**Calculated net spin moment per atom and work function for films with (111) faces**

Each row is one of 14 films with (111) faces, and the columns give the net spin moment per atom and work function. The numbers are calculated, using PBE as implemented in GPAW. Before any of this, the structures had already been relaxed with PBEsol.

```
crystal           crystal structure                     film  net moment per atom (μB)  work function (eV)
Co3W2Si4(111)                     –    9 Å, W at the surface                       0.1               4.298
La2MnGa3Cd3(111)                  –  10 Å, Cd at the surface                       0.3               3.845
CoCu3(111)               Cu3Au type                    6.1 Å                       0.3               4.816
Ni3Mo2Si4(111)                    –   9 Å, Mo at the surface                       0.5               3.999
CoRu(111)                         –   8 Å, Ru at the surface                       0.6               5.177
FeRu(111)                         –   8 Å, Ru at the surface                       0.6               5.121
Ni(111)                         fcc                   10.0 Å                       0.7               5.106
CoPt(111)                         –   8 Å, Pt at the surface                       1.0               5.273
FePd3(111)               Cu3Au type                    8.8 Å                       1.0               4.966
Fe9Pt5Ru6(111)                    –  11 Å, Ru at the surface                       1.1               5.195
CoPd(111)                         –   9 Å, Co at the surface                       1.1               4.779
Co(111)                         fcc                    8.0 Å                       1.7               3.818
Fe3Pt(111)               Cu3Au type                   10.6 Å                       2.1               4.945
Fe(111)                         bcc                    8.1 Å                       2.3               3.946
```

The net spin moment per atom is largest for Fe(111) (2.3 μB) and smallest for Co3W2Si4(111) (0.1 μB). If you look for a relation between the net spin moment per atom and the work function here, you won't find a clear one.